## Calculated band gap and ionisation energy of single layers

I run rev-vdW-DF2 calculations in VASP for 19 single layers, and the table shows the resulting band gap and ionisation energy. The geometries are those relaxed with PBE+D3(BJ), a separate step with another method.

\begin{tabular}{lrr}
\hline
crystal & band gap (eV) & ionisation energy (eV) \\
\hline
WTeS & 1.3 & 5.0 \\
Ga5InTe6 & 1.3 & 5.1 \\
MoSe2 & 1.6 & 5.5 \\
ZrHf2Se6 & 0.4 & 5.7 \\
WMoSe2S2 & 1.7 & 5.7 \\
MoSeS & 1.7 & 5.8 \\
WS2 & 1.9 & 5.9 \\
GeSnSe4 & 0.2 & 5.9 \\
Mo2SeS3 & 1.7 & 5.9 \\
Sb2S3 & 0.7 & 6.0 \\
GaSe & 2.0 & 6.0 \\
MoS2 & 1.8 & 6.1 \\
Hf3TiS8 & 0.6 & 6.3 \\
MgI2 & 3.6 & 6.5 \\
ZrS2 & 1.1 & 6.5 \\
AlAgCl4 & 3.1 & 6.6 \\
Bi2S3 & 1.1 & 6.6 \\
ZrSnS4 & 0.2 & 6.7 \\
SnS2 & 1.5 & 6.9 \\
\hline
\end{tabular}

- The ionisation energy is highest for SnS2, at 6.9 eV, and lowest for WTeS, at 5.0 eV.
- Between the ionisation energy and the band gap, this table shows no clear relation.
- The crystals that contain tungsten (3 of them) have a mean ionisation energy of 5.5 eV, the others one of 6.1 eV.